This table holds the band gaps for 15 crystals of space group R32. None of it is measured: the numbers were computed with HSE06@PBE, using GPAW. The atomic positions and cell shapes used here were obtained earlier with PBEsol. The mean atomic mass is not a calculated result. It follows directly from the formula.

```
crystal       band gap (eV)  mean atomic mass (u)
MgSnO3                  4.0                    38
LuAl2BO6                5.1                    34
CaZrAl2O6               5.7                    28
KLiNb2O6                3.8                    33
LiNb2AgO6               3.4                    40
SiO2                    7.4                    20
RbLiNb2O6               3.6                    37
HfAl2PbO6               3.7                    54
Cs12Br5Cl3O2            3.6                    97
ZnSnO3                  3.0                    46
Mg6AsP2Br3              1.5                    44
AlBiO3                  2.1                    57
NaLiBi2O6               1.4                    54
LaYAl2O6                6.7                    38
CsLiNb2O6               3.4                    42
```

Crystals with a higher mean atomic mass tend to have a smaller band gap, though this is a tendency and not a strict rule. An exception to watch for is Cs12Br5Cl3O2. Its mean atomic mass of 97 u is above the 44 u of Mg6AsP2Br3, and still its band gap (3.6 eV) is larger than that of Mg6AsP2Br3 (1.5 eV). The band gap ranges from 1.4 eV for NaLiBi2O6 up to 7.4 eV for SiO2. Each step down the group in KLiNb2O6 3.8 eV, RbLiNb2O6 3.6 eV, CsLiNb2O6 3.4 eV brings a lower value of the band gap.